This table lists the band gap and lattice parameter a of 15 crystals of space group Imm2 that contain phosphorus. All values were calculated with SCAN in VASP 6.6.1.

```
crystal     band gap (eV)  a (Å)
TiVP2                0.00   3.20
GaIn4AsP4            0.80   4.13
In3Sb2P              0.00   4.46
AlIn4AsP4            1.13   4.13
Ga3Sb2P              0.27   4.17
NbVP2                0.00   3.22
TaVP2                0.00   3.21
B5SbAs2P2            0.62   3.37
In4BAsP4             0.29   3.95
GaIn2SbP2            0.55   4.22
Ga5SbAs2P2           0.66   4.01
Al4GaP5              1.89   3.87
In3AsPN              0.00   4.01
AlIn2SbP2            0.58   4.19
AlGaInP3             1.82   3.95
```

We see no clear connection between the lattice parameter a and the band gap of these crystals. Averaging the lattice parameter a over the 3 crystals that contain vanadium gives 3.21 Å. The same average over the other crystals gives 4.04 Å.